# Calculated density and volume per atom, crystals that contain silicon

For 7 crystals that contain silicon I ran LDA calculations in CP2K. The table gives the resulting density and volume per atom. The mean atomic mass column comes straight from the formula.

```
crystal   structure  mean atomic mass (u)  density (g/cm³)  volume per atom (Å³)
Mo3Si         Pm-3n                 78.98             9.26                  14.2
SiSn      rock salt                 73.40             5.75                  21.2
Zr3Si3P8        P-6                 43.27             3.90                  18.4
Si2Ge            Cm                 42.93             3.52                  20.2
Si7Ge          Amm2                 33.65             2.82                  19.8
Si2GeN4       I-42d                 26.40             4.44                   9.9
Si3GeO8        P3m1                 23.74             2.26                  17.5
```

The density ranges from 2.26 g/cm³ for Si3GeO8 to 9.26 g/cm³ for Mo3Si. Where the mean atomic mass is higher, the density is mostly higher as well.

Si2Ge and Si2GeN4 go against this. Si2Ge has the higher mean atomic mass (42.93 u against 26.40 u), yet its density is lower: 3.52 g/cm³ against 4.44 g/cm³. Si2Ge is less dense than Si2GeN4 even though its atoms are heavier. They take up more room: 20.2 Å³ per atom against 9.9 Å³. Since density is mean atomic mass over volume per atom, that accounts for the difference. Mean density: 3.26 g/cm³ for the 4 crystals that contain germanium, 6.30 g/cm³ for the rest.